## Calculated mean nearest-neighbour distance and surface energy of films that contain sulfur

Below are the mean nearest-neighbour distance and surface energy of 10 films that contain sulfur, all calculated in LAMMPS at the Stillinger-Weber level.

```
crystal           crystal structure    film  mean nearest-neighbour distance (Å)  surface energy (J/m²)
ZnS(110)                zinc blende  17.0 Å                               2.3398                    1.2
Zn5SeS4(010)                     Cm   7.7 Å                               2.3570                    1.1
CdZnS2(110)                   I-42d   7.9 Å                               2.3957                    1.0
Zn2CdSeS2(11-20)               P3m1   7.9 Å                               2.3975                    0.9
ZnCd2S3(100)                     C2  18.0 Å                               2.4197                    1.0
CdS(110)                zinc blende   6.2 Å                               2.5266                    0.9
Cd4HgS5(11-20)                  R3m   8.3 Å                               2.5276                    0.9
HgS(110)                zinc blende   8.3 Å                               2.5365                    0.7
Cd2SeS(110)                   I-42d   8.4 Å                               2.5521                    0.8
Cd5Se4S(100)                   Imm2   8.7 Å                               2.5828                    0.8
```

At the extremes of mean nearest-neighbour distance stand Cd5Se4S(100) with 2.5828 Å and ZnS(110) with 2.3398 Å. Crystals with a larger mean nearest-neighbour distance mostly have a lower surface energy. Compare Cd5Se4S(100) and HgS(110): the mean nearest-neighbour distance is 2.5828 Å against 2.5365 Å, so larger for Cd5Se4S(100), but the surface energy of Cd5Se4S(100), 0.8 J/m², is higher than the 0.7 J/m² of HgS(110). The mean nearest-neighbour distance hardly separates Cd4HgS5(11-20) (2.5276 Å) from HgS(110) (2.5365 Å), but the surface energy does: 0.9 J/m² against 0.7 J/m².